For 9 crystals of space group I-42m that contain selenium, we calculated the lattice parameter a and band gap using PBE as implemented in GPAW, and the results are collected here.

| crystal | a (Å) | band gap (eV) |
|---|---|---|
| Rb3NbSe4 | 7.38 | 2.044 |
| Rb3TaSe4 | 7.38 | 2.331 |
| NaMn2InSe4 | 6.15 | 1.379 |
| ZnCu2GeSe4 | 5.66 | 0.000 |
| CdAu2GeSe4 | 6.01 | 0.000 |
| Cu3SbSe4 | 5.74 | 0.000 |
| Rb3VSe4 | 7.30 | 1.336 |
| Cu2HgSnSe4 | 5.94 | 0.000 |
| GaAuSe2 | 7.02 | 0.000 |

As a general tendency, the lattice parameter a is larger in crystals whose band gap is larger. For NaMn2InSe4 and Rb3VSe4 the pattern is reversed: NaMn2InSe4 leads in band gap (1.379 eV against 1.336 eV), yet its lattice parameter a is smaller (6.15 Å against 7.30 Å). The mean lattice parameter a comes to 7.35 Å across the 3 crystals that contain rubidium, and to 6.09 Å across the others.